Calculated band gap, density and maximum zone-centre phonon frequency without LO shift of crystals that contain scandium

Calculated with RPBE in VASP, the band gap, density and maximum zone-centre phonon frequency without LO shift of 6 crystals that contain scandium are collected in the table below. From the formula alone follows the mean atomic mass, which is therefore not a calculated quantity.

| crystal | structure | band gap (eV) | density (g/cm³) | mean atomic mass (u) | max. phonon at Γ, no LO shift (cm⁻¹) |
|---|---|---|---|---|---|
| ScInN2 | R-3m | 1.79 | 6.20 | 46.9 | 551.56 |
| Sc2SO2 | I4/mmm | 1.76 | 3.47 | 30.8 | 588.54 |
| ScAlN2 | P4/mmm | 0.81 | 3.99 | 25.0 | 604.01 |
| Sc2TeO2 | I4/mmm | 0.16 | 4.87 | 49.9 | 521.80 |
| ScBi | rock salt | 0.00 | 7.43 | 127.0 | 173.97 |
| ScSb | rock salt | 0.00 | 5.26 | 83.4 | 197.50 |

The highest density in the table belongs to ScBi (7.43 g/cm³), the lowest to Sc2SO2 (3.47 g/cm³). Taken over the whole table, a higher mean atomic mass is mostly found together with a higher density. Compare ScInN2 and Sc2TeO2. Although the density of ScInN2 is higher (6.20 g/cm³ against 4.87 g/cm³), its mean atomic mass (46.9 u) is lower than the 49.9 u of Sc2TeO2. The lower density of Sc2TeO2 comes from its volume per atom of 17.0 Å³, compared with 12.6 Å³ for ScInN2. This outweighs the greater mass of its atoms.

The band gaps here come from RPBE, which usually gives values smaller than measured.